# Work function and density of states near the Fermi level of films that contain gold

The data set contains 17 films that contain gold. For each, the work function and density of states near the Fermi level were calculated with r2SCAN, using GPAW 26.7.0. The crystal structures were relaxed beforehand with PBEsol.

| crystal | crystal structure | film | work function (eV) | DOS within 0.2 eV of the Fermi level (states/eV per atom) |
|---|---|---|---|---|
| Ni2Au(111) | – | 7 Å, Ni at the surface | 4.743 | 1.60 |
| Ca3Au(100) | Pnma | 11.7 Å | 2.819 | 0.79 |
| Au2Ru3(111) | – | 11 Å, Au at the surface | 5.158 | 0.76 |
| TiAu4(001) | I4/m | 7.9 Å | 4.525 | 0.58 |
| Au7Pt2(110) | – | 13 Å, Pt at the surface | 5.094 | 0.53 |
| TlAuP2(11-20) | R3m | 8.1 Å | 5.280 | 0.49 |
| InAu3(100) | – | 7 Å, Au at the surface | 4.795 | 0.41 |
| AuSnBi(11-20) | P3m1 | 10.5 Å | 4.224 | 0.40 |
| CuAuSn(001) | – | 13 Å, Sn at the surface | 4.623 | 0.39 |
| In2NiCu2Au(11-20) | P3m1 | 6.6 Å | 4.556 | 0.38 |
| Au3Pd(100) | I4/mmm | 6.1 Å | 5.128 | 0.33 |
| Ga2InAu2(0001) | – | 13 Å, Ga at the surface | 4.219 | 0.33 |
| Cu2Au(111) | – | 7 Å, Cu at the surface | 4.648 | 0.33 |
| LaAu3(0001) | – | 7 Å, La at the surface | 3.626 | 0.28 |
| AlAu2(001) | I4/mmm | 17.5 Å | 4.872 | 0.24 |
| K2Au3(100) | Immm | 4.8 Å | 3.405 | 0.24 |
| Mg3Au2B10(10-11) | – | 11 Å, Au at the surface | 4.566 | 0.15 |

Values of the density of states near the Fermi level lie between 0.15 states/eV per atom, for Mg3Au2B10(10-11), and 1.60 states/eV per atom, for Ni2Au(111). The work function does not follow the density of states near the Fermi level in any evident way within this set.